For 18 crystals that contain vanadium, the maximum zone-centre phonon frequency without LO shift and mean nearest-neighbour distance were calculated with MACE-MPA-0 using MACE. The results are tabulated below.

```
crystal    structure  max. phonon at Γ, no LO shift (cm⁻¹)  mean nearest-neighbour distance (Å)
ScVB4           Pmmm                                910.83                               1.9507
HfVO4        P-42_1m                                756.58                               1.9597
Zr2HfVO8        C222                                732.15                               2.0224
TiV2WO8           Pm                                720.28                               1.9203
NbVN2           P321                                655.73                               2.0022
ErVO4          I-4m2                                646.99                               1.9403
TaVWC3          Imm2                                631.13                               2.1267
V4GeSnC4        P3m1                                588.44                               2.0210
ZrHf2VN4        Pmm2                                532.84                               2.2090
TiNb4VN6        P3m1                                519.57                               2.1508
V4MoN5          R-3m                                421.24                               2.0463
VO2         I4_1/amd                                416.00                               1.9339
ZrVMoSi6          P2                                395.40                               2.5319
VCo2NiSi2     Pmn2_1                                388.47                               2.2992
SrVS3       P6_3/mmc                                359.88                               2.5499
ScVSi2          Pmma                                352.72                               2.6068
VGe2Sn         P-4m2                                259.10                               2.5313
V3Cu3Sn2       P-6m2                                219.63                               2.5871
```

The maximum zone-centre phonon frequency without LO shift was highest for ScVB4, with 910.83 cm⁻¹, and lowest for V3Cu3Sn2, with 219.63 cm⁻¹. In general, the mean nearest-neighbour distance was smaller where the maximum zone-centre phonon frequency without LO shift was higher. Against this, Zr2HfVO8 had a higher maximum zone-centre phonon frequency without LO shift than VO2 (732.15 cm⁻¹ and 416.00 cm⁻¹), while its mean nearest-neighbour distance was larger (2.0224 Å and 1.9339 Å). The mean maximum zone-centre phonon frequency without LO shift was 355.72 cm⁻¹ for the 3 crystals that contain tin and 562.65 cm⁻¹ for all other entries.